We calculate the formation energy, lattice parameter a and density of states near the Fermi level of 13 crystals of space group Fm-3m that contain oxygen with PBEsol in VASP, and the table below gives the results.

| crystal | formation energy (eV/atom) | a (Å) | DOS within 0.2 eV of the Fermi level (states/eV per atom) |
|---|---|---|---|
| Sr2MnBiO6 | -2.07 | 8.065 | 0.134 |
| LiW2O6 | -2.22 | 7.667 | 0.145 |
| RbW2O6 | -2.20 | 7.774 | 0.146 |
| SrSnBi2O6 | -1.32 | 8.619 | 0.157 |
| Sr2FeMoO6 | -2.41 | 7.867 | 0.169 |
| TiSn2BiO6 | -1.52 | 8.206 | 0.202 |
| CsLaTa2O6 | -2.75 | 8.122 | 0.294 |
| BaSrW2O6 | -2.47 | 8.010 | 0.312 |
| TiTaSn2O6 | -2.21 | 7.939 | 0.345 |
| BaSrMo2O6 | -2.52 | 7.980 | 0.348 |
| Sr2CdOsO6 | -1.84 | 8.194 | 0.397 |
| Fe2SnPbO6 | -1.19 | 7.604 | 0.406 |
| CoPb2TeO6 | -1.08 | 7.937 | 0.663 |

Of all entries, SrSnBi2O6 shows the largest lattice parameter a (8.619 Å) and Fe2SnPbO6 the smallest lattice parameter a (7.604 Å). For these crystals, the lattice parameter a tells us little about the density of states near the Fermi level: the two show no clear relation. A close match in lattice parameter a (7.939 Å for TiTaSn2O6, 7.937 Å for CoPb2TeO6) does not carry over to the density of states near the Fermi level, which is 0.345 states/eV per atom for TiTaSn2O6 and 0.663 states/eV per atom for CoPb2TeO6.